### Crystals that contain cadmium: band gaps

This table holds calculated band gaps for 9 crystals that contain cadmium. The method was AM05, and the program VASP. Before these calculations, the structures were relaxed with LDA, which is not the method used here. The column for mean atomic mass is obtained from the formula of each crystal and not from the calculations.

| crystal | mean atomic mass (u) | band gap (eV) |
|---|---|---|
| Zn5CdS6 (P3m1) | 52.6 | 1.84 |
| Zn5CdS3O3 (P3m1) | 48.6 | 0.00 |
| Zn5CdS5O (P3m1) | 51.3 | 0.74 |
| Zn5CdS2O4 (P3m1) | 47.3 | 0.00 |
| MgV2CdO7 (C2) | 31.9 | 2.65 |
| V2CdCuO7 (C2) | 35.4 | 0.00 |
| V2ZnCdO7 (C2) | 35.6 | 2.36 |
| V2CdHgO7 (C2) | 47.9 | 1.99 |
| Zn5CdO6 (P3m1) | 44.6 | 0.25 |

A nearly equal mean atomic mass (47.3 u for Zn5CdS2O4, 47.9 u for V2CdHgO7) does not bring an equal band gap here: the values are 0.00 eV and 1.99 eV. No clear connection between the mean atomic mass and the band gap is apparent in these data. A mean band gap of 1.75 eV is found for the 4 crystals that contain vanadium, and one of 0.57 eV for the others.